**Results for crystals that contain indium: minimum direct gaps**

The table lists minimum direct gaps for 10 crystals that contain indium, calculated with r2SCANh in VASP 6.6.1. Relaxation was done separately, with PBEsol, ahead of these calculations. Only the mean atomic mass is not computed here. It is derived from the formula.

| crystal | structure | minimum direct gap (eV) | mean atomic mass (u) |
|---|---|---|---|
| InAu7O4 | C2/m | 1.5 | 129.8 |
| InSb | wurtzite | 0.6 | 118.3 |
| Ga2InSb3 | R3 | 0.4 | 103.3 |
| GaIn4Sb3P2 | Imm2 | 0.6 | 95.6 |
| Ga3In3Sb2P4 | Cm | 1.1 | 76.8 |
| GaInP2 | P-4m2 | 2.0 | 61.6 |
| GaInCdO4 | R3m | 2.0 | 51.6 |
| YScInN3 | P3m1 | 3.2 | 48.5 |
| Y3Al2InN6 | P31m | 2.4 | 43.3 |
| Al2Ga3InN6 | P31m | 3.3 | 38.5 |

In most cases a higher mean atomic mass comes with a smaller minimum direct gap. The comparison between InAu7O4 and GaIn4Sb3P2 breaks the pattern. The mean atomic mass is 129.8 u for InAu7O4 and 95.6 u for GaIn4Sb3P2, but the minimum direct gap of InAu7O4, 1.5 eV, is larger than the 0.6 eV found for GaIn4Sb3P2. The minimum direct gap ranges from 0.4 eV for Ga2InSb3 to 3.3 eV for Al2Ga3InN6.

Whether every crystal here can actually be made is not settled by calculations of this kind. Some are known only on paper.